**Longitudinal speed of sound, bulk modulus, volume per atom and elastic constant C11 of crystals that contain zinc**

Below are longitudinal speed of sound, bulk modulus, volume per atom and elastic constant C11 of 15 crystals that contain zinc. None of the values is measured. They were computed in MACE with MACE-MPA-0+D3(BJ).

| crystal | longitudinal speed of sound (km/s) | bulk modulus (GPa) | volume per atom (Å³) | C11 (GPa) |
|---|---|---|---|---|
| Mg3ZnGe2O8 (P-3m1) | 6.4 | 116.97 | 11.137 | 160.50 |
| HfZnCdGeO6 (R3) | 6.3 | 187.35 | 11.184 | 343.70 |
| HfZnO3 (R3c) | 5.3 | 126.39 | 11.708 | 235.03 |
| MgZn4O5 (R3m) | 6.2 | 135.59 | 12.111 | 211.47 |
| MgZn3CdO5 (R3m) | 5.6 | 119.29 | 12.890 | 176.87 |
| Mg2ZnCdO4 (P3m1) | 5.8 | 115.30 | 12.986 | 158.25 |
| ZnIn4CdO8 (F-43m) | 5.5 | 137.07 | 13.593 | 182.53 |
| ZnCS3 (R-3c) | 5.4 | 68.92 | 16.889 | 117.82 |
| Zn2Be3Cd2Se7 (R3m) | 4.4 | 64.59 | 21.680 | 98.49 |
| Zn2TeSe (P3m1) | 3.9 | 54.41 | 25.578 | 84.50 |
| Zn2Cd2TeSe2S (P3m1) | 3.7 | 51.18 | 26.288 | 70.87 |
| Zn4Si3GeSb8 (P-4) | 3.9 | 57.94 | 27.517 | 71.02 |
| ZnTeO4 (F-43m) | 4.9 | 53.20 | 27.733 | 58.27 |
| ZnTe (wurtzite) | 3.7 | 51.75 | 28.698 | 79.45 |
| ZnCd2Te2S (P3m1) | 3.2 | 40.92 | 29.745 | 53.94 |

For longitudinal speed of sound, Mg3ZnGe2O8 leads with 6.4 km/s. ZnCd2Te2S comes last with 3.2 km/s. The trend is negative. A larger volume per atom usually comes with a lower longitudinal speed of sound.

The trend fails for Mg2ZnCdO4 and HfZnO3. By volume per atom, Mg2ZnCdO4 is ahead: 12.986 Å³ against 11.708 Å³. By longitudinal speed of sound, the result is higher for Mg2ZnCdO4: 5.8 km/s against 5.3 km/s. Of the crystals listed, 8 contain oxygen. On average, their longitudinal speed of sound is 5.8 km/s. For the others it is 4.0 km/s. These are calculated crystals. Some have not been made and exist only on paper. The calculations do not show which can be.